### Crystals of space group Cm and their calculated minimum direct gap, volume per atom and density

The table below lists the minimum direct gap, volume per atom and density of 12 crystals of space group Cm, all calculated with r2SCAN+D3(BJ) in VASP.

| crystal | minimum direct gap (eV) | volume per atom (Å³) | density (g/cm³) |
|---|---|---|---|
| GaB4As2N3 | 1.77 | 13.52 | 3.745 |
| GaIn5Se4S2 | 0.95 | 27.69 | 5.116 |
| Mo4SeS7 | 1.54 | 18.19 | 5.229 |
| AlIn7Te8 | 0.92 | 35.46 | 5.419 |
| PtSn3Se2S6 | 0.94 | 22.68 | 5.500 |
| Mo2SeS3 | 1.60 | 18.46 | 5.502 |
| WMo3S8 | 1.64 | 17.85 | 5.644 |
| Mo4Se7S | 1.49 | 20.15 | 6.653 |
| WMo3Se7S | 1.49 | 20.17 | 7.247 |
| Hf3Te2Se3S | 0.45 | 26.68 | 7.329 |
| Bi2Te2Se | 0.68 | 32.67 | 7.647 |
| W4Se7S | 1.56 | 20.28 | 9.010 |

The volume per atom is largest for AlIn7Te8, at 35.46 Å³, and smallest for GaB4As2N3, at 13.52 Å³. In general, a larger volume per atom goes along with a smaller minimum direct gap in this set. This is not without exceptions. AlIn7Te8, whose volume per atom of 35.46 Å³ is larger than that of Hf3Te2Se3S (26.68 Å³), has a minimum direct gap of 0.92 eV, which is larger than the 0.45 eV of Hf3Te2Se3S. A further exception concerns W4Se7S and Mo4Se7S: W4Se7S has the larger volume per atom of the two, 20.28 Å³ against 20.15 Å³, yet its minimum direct gap is larger than that of Mo4Se7S, with 1.56 eV compared with 1.49 eV. Among the 3 crystals that contain tellurium, the volume per atom averages 31.60 Å³, whereas the others give a mean of 19.89 Å³.